Using UPET 0.3.1 with PET-MAD-S 1.6, the surface energy and mean nearest-neighbour distance were computed for 11 films with (010) faces. The table below summarises the results.

```
crystal           crystal structure   film  surface energy (J/m²)  mean nearest-neighbour distance (Å)
Al2B2PN3(010)                    Cm  6.7 Å                   1.14                                1.588
In5As2P3(010)                    Cm  4.3 Å                   0.55                                2.516
CuAgS(010)                     Cmcm  6.7 Å                   0.42                                2.249
ZrTiNbN3(010)                  Imm2  4.4 Å                   1.26                                2.141
W3MoSi8(010)                   Immm  3.9 Å                   2.07                                2.500
GaAlSb2(010)                     Cm  8.8 Å                   0.62                                2.648
Hf2TiN3(010)                   Immm  8.9 Å                   1.40                                2.144
Sn2Sb2Te4Se(010)                 Cm  9.1 Å                   0.21                                2.851
CsPbI3(010)                    Pnma  7.1 Å                   0.19                                3.216
SiO2(010)                    Pna2_1  7.1 Å                   2.13                                1.576
YNi(010)                       Pnma  4.1 Å                   1.34                                2.479
```

No crystal in the table exceeded CsPbI3(010) in mean nearest-neighbour distance (3.216 Å), and none fell below SiO2(010) (1.576 Å). The table showed a tendency for the surface energy to be lower in crystals where the mean nearest-neighbour distance was larger. This tendency did not hold for W3MoSi8(010) and Al2B2PN3(010). Although W3MoSi8(010) had the larger mean nearest-neighbour distance (2.500 Å against 1.588 Å), its surface energy of 2.07 J/m² was higher than the 1.14 J/m² of Al2B2PN3(010).